# Fermi velocity and degree of spin polarisation near the Fermi level of crystals that contain nickel

For 11 crystals that contain nickel, we collect here the Fermi velocity and degree of spin polarisation near the Fermi level as obtained from PBEsol calculations carried out in GPAW. The structures used here had previously been relaxed with PBE. Note that the mean atomic mass is determined by the composition, not by the calculations.

```
crystal            mean Fermi velocity (×10⁵ m/s)  degree of spin polarisation (%)  mean atomic mass (u)
Ni3Pd (Fm-3m)                               2.168                            69.60                 70.62
MnTlNi2 (Heusler)                           4.534                            32.97                 94.18
FeNiPtW (P4mm)                              3.218                            36.37                123.36
FeNi (P4/nmm)                               3.025                            40.55                 57.27
CoNiRu2 (P-6m2)                             3.291                            10.13                 79.94
MnInNi2 (Heusler)                           4.535                            34.23                 71.79
MnGaNi2 (Heusler)                           4.182                            31.88                 60.51
CoNiCuPt (P4mm)                             2.985                            56.18                 94.06
CoNiRu2 (Pmmm)                              3.362                             5.19                 79.94
CoNiCu2 (Cmmm)                              2.343                            66.66                 61.18
BeNiO2 (P3m1)                               1.162                            84.04                 24.93
```

Among these crystals, BeNiO2 has the highest degree of spin polarisation near the Fermi level, at 84.04 %, while CoNiRu2 (Pmmm) has the lowest, at 5.19 %. In most cases, a crystal with a higher Fermi velocity than another has a lower degree of spin polarisation near the Fermi level. Not every pair follows this pattern. Although MnInNi2 has a higher Fermi velocity than CoNiRu2 (P-6m2), 4.535 ×10⁵ m/s versus 3.291 ×10⁵ m/s, its degree of spin polarisation near the Fermi level of 34.23 % is higher than that of CoNiRu2 (P-6m2), which is 10.13 %. When one element is replaced by the next down its group of the periodic table, the degree of spin polarisation near the Fermi level does not change in one direction throughout: MnGaNi2 31.88 %, MnInNi2 34.23 %, MnTlNi2 32.97 %.